**Films that contain gallium compared by ionisation energy, electron affinity and minimum direct gap**

The table below lists the ionisation energy, electron affinity and minimum direct gap of 6 films that contain gallium, calculated with vdW-DF2 in SIESTA. All crystal structures had first been relaxed with r2SCAN, and the calculations were then carried out on those structures.

```
crystal           crystal structure    film  ionisation energy (eV)  electron affinity (eV)  minimum direct gap (eV)
ScAl2GaO6(10-10)              P-3m1  10.9 Å                     6.3                    3.91                    2.418
LiGaSe2(110)                  I-42d   6.2 Å                     5.9                    3.64                    2.326
GaCuSe2(110)                  I-42d   3.9 Å                     5.7                    3.65                    2.093
GaIn2SbAs2(100)                Imm2   8.6 Å                     5.0                    4.11                    0.840
AlGa2As2P(010)                 Imm2   5.9 Å                     5.3                    4.84                    0.764
Al4GaSb5(100)                  Imm2   6.5 Å                     4.9                    4.57                    0.507
```

The table suggests that the electron affinity generally runs against the minimum direct gap: crystals whose minimum direct gap is larger mostly have an electron affinity that is smaller. The tendency does not hold for ScAl2GaO6(10-10) and LiGaSe2(110). With a larger minimum direct gap (2.418 eV against 2.326 eV), ScAl2GaO6(10-10) still has a larger electron affinity (3.91 eV against 3.64 eV). Of the crystals in the table, AlGa2As2P(010) has the largest electron affinity, 4.84 eV, and LiGaSe2(110) the smallest, 3.64 eV.